# Films with (11-20) faces: computed minimum direct gap and ionisation energy

The calculations covered 10 films with (11-20) faces. They were done in CP2K 2026.2 with PBE. The table records the minimum direct gap and ionisation energy for each. The geometries came from an earlier relaxation with PBEsol.

| crystal | crystal structure | film | minimum direct gap (eV) | ionisation energy (eV) |
|---|---|---|---|---|
| ZnHgS2(11-20) | P3m1 | 7.9 Å | 1.60 | 5.917 |
| SiGe2Sn(11-20) | P3m1 | 4.1 Å, H-capped | 2.93 | 5.494 |
| GaAlN2(11-20) | R3m | 4.7 Å | 1.49 | 5.371 |
| Cd2SnTeSe2(11-20) | P3m1 | 4.2 Å | 2.10 | 5.346 |
| In3AsPN(11-20) | P3m1 | 8.0 Å | 0.68 | 5.159 |
| Al2GaSb3(11-20) | P3m1 | 4.4 Å | 1.42 | 5.038 |
| Al3AsN2(11-20) | P3m1 | 4.9 Å | 0.59 | 4.522 |
| LaYO3(11-20) | P3m1 | 3.8 Å | 3.16 | 4.323 |
| La3YO6(11-20) | P3m1 | 7.7 Å | 2.87 | 3.991 |
| K4TeSe(11-20) | R-3m | 11.1 Å | 1.86 | 3.723 |

In these crystals, the ionisation energy did not follow the minimum direct gap in any clear way. The ionisation energy was highest for ZnHgS2(11-20) (5.917 eV) and lowest for K4TeSe(11-20) (3.723 eV).